VASP was used to calculate the formation energy and maximum atomic spin moment of 11 crystals that contain oxygen with PBEsol, and the results were entered in the table.

```json
[
  {"crystal": "Zn5NiO6", "structure": "P3m1", "formation energy (eV/atom)": -1.32, "max. spin moment of an atom (μB)": 1.528},
  {"crystal": "HfTiTaRuO8", "structure": "P-1", "formation energy (eV/atom)": -2.67, "max. spin moment of an atom (μB)": 0.794},
  {"crystal": "Sr3ZrHfRuO9", "structure": "P3m1", "formation energy (eV/atom)": -2.93, "max. spin moment of an atom (μB)": 1.388},
  {"crystal": "LuTiAl2O6", "structure": "P4/mmm", "formation energy (eV/atom)": -2.78, "max. spin moment of an atom (μB)": 0.977},
  {"crystal": "KLaRuSnO6", "structure": "F-43m", "formation energy (eV/atom)": -1.89, "max. spin moment of an atom (μB)": 1.340},
  {"crystal": "V3MoO8", "structure": "P2/m", "formation energy (eV/atom)": -2.35, "max. spin moment of an atom (μB)": 1.207},
  {"crystal": "HfTi2VO8", "structure": "Cm", "formation energy (eV/atom)": -3.07, "max. spin moment of an atom (μB)": 0.901},
  {"crystal": "MnNiAs2O6", "structure": "R3m", "formation energy (eV/atom)": -1.20, "max. spin moment of an atom (μB)": 2.872},
  {"crystal": "TaFePb2O6", "structure": "I4/m", "formation energy (eV/atom)": -1.82, "max. spin moment of an atom (μB)": 3.992},
  {"crystal": "VMn3Ag2O8", "structure": "R-3m", "formation energy (eV/atom)": -1.47, "max. spin moment of an atom (μB)": 2.779},
  {"crystal": "TaFePb2O6", "structure": "Pmma", "formation energy (eV/atom)": -1.81, "max. spin moment of an atom (μB)": 3.594}
]
```

- The highest formation energy was calculated for MnNiAs2O6, at −1.20 eV/atom, and the lowest formation energy for HfTi2VO8, at −3.07 eV/atom.
- A higher formation energy mostly went together with a larger maximum atomic spin moment.
- An exception was Zn5NiO6: its formation energy of −1.32 eV/atom was higher than the −1.82 eV/atom of TaFePb2O6 (I4/m), yet its maximum atomic spin moment, 1.528 μB, was smaller than that of TaFePb2O6 (I4/m), 3.992 μB.
- Another exception was found for HfTiTaRuO8 and Sr3ZrHfRuO9. Although HfTiTaRuO8 had the higher formation energy, at −2.67 eV/atom compared with −2.93 eV/atom for Sr3ZrHfRuO9, its maximum atomic spin moment (0.794 μB) was smaller than that of Sr3ZrHfRuO9 (1.388 μB).
- Taken separately, the 3 crystals that contain hafnium averaged −2.89 eV/atom in formation energy, while the others averaged −1.83 eV/atom.